Calculated values of band gap and effective hole mass are given for 14 crystals of space group Amm2. The calculations used r2SCAN+rVV10 in the unnamed plane-wave code.

\begin{tabular}{lrr}
\hline
crystal & band gap (eV) & hole mass (mₑ) \\
\hline
Ba2NbBiO6 & 0.43 & 0.3 \\
MgZnCd2O4 & 0.92 & 0.5 \\
In2ICl & 1.00 & 0.3 \\
MgZnCd2S2O2 & 1.61 & 0.5 \\
YBi3Se2O4 & 1.87 & 0.5 \\
TaAlPb2O6 & 1.89 & 0.5 \\
Tl2ICl & 2.06 & 0.4 \\
Y3BiSe2O4 & 2.19 & 0.7 \\
Sr3PbO4 & 2.21 & 0.3 \\
Ta3VO10 & 2.36 & 2.8 \\
ZrGePb2O6 & 3.03 & 0.5 \\
YTaPb2O6 & 3.16 & 0.7 \\
Sr2NbBiO6 & 3.36 & 1.3 \\
Ca2ZrGeO6 & 3.76 & 1.7 \\
\hline
\end{tabular}

On the whole, the band gap rises with the effective hole mass. For MgZnCd2O4 and Sr3PbO4 the order is different: MgZnCd2O4 has the larger effective hole mass (0.5 mₑ versus 0.3 mₑ), while its band gap (0.92 eV) is smaller than that of Sr3PbO4 (2.21 eV). Another exception is MgZnCd2S2O2. Although it has a larger effective hole mass than Tl2ICl (0.5 mₑ compared with 0.4 mₑ), its band gap of 1.61 eV is smaller than the 2.06 eV found for Tl2ICl.